Calculated values of the bulk modulus and volume per atom are reported here for 7 crystals that contain strontium. All calculations were carried out in SevenNet at the SevenNet-0 level.

```
crystal     structure  bulk modulus (GPa)  volume per atom (Å³)
Sr2SiN2Cl2       C2/m               40.23                 23.06
BaSrO4           Amm2               49.24                 20.07
SrCuPt           Imma               94.65                 19.53
Sr2NF            R-3m               55.75                 19.37
SrMoSnO6         P312               78.99                 15.02
SrCaHf2O6      P4/mmm              167.24                 14.02
SrGe2O5           P-1              110.49                 12.49
```

The smallest volume per atom was calculated for SrGe2O5 and the largest for Sr2SiN2Cl2, with values of 12.49 Å³ and 23.06 Å³ respectively. A tendency is seen for the volume per atom to fall as the bulk modulus rises: a higher bulk modulus mostly goes with a smaller volume per atom. Against the trend, a higher bulk modulus is found for SrCuPt than for Sr2NF (94.65 GPa and 55.75 GPa), whereas the volume per atom of SrCuPt is larger: 19.53 Å³, compared with 19.37 Å³. The 4 crystals that contain oxygen have a mean volume per atom of 15.40 Å³. For the others, the mean is 20.65 Å³.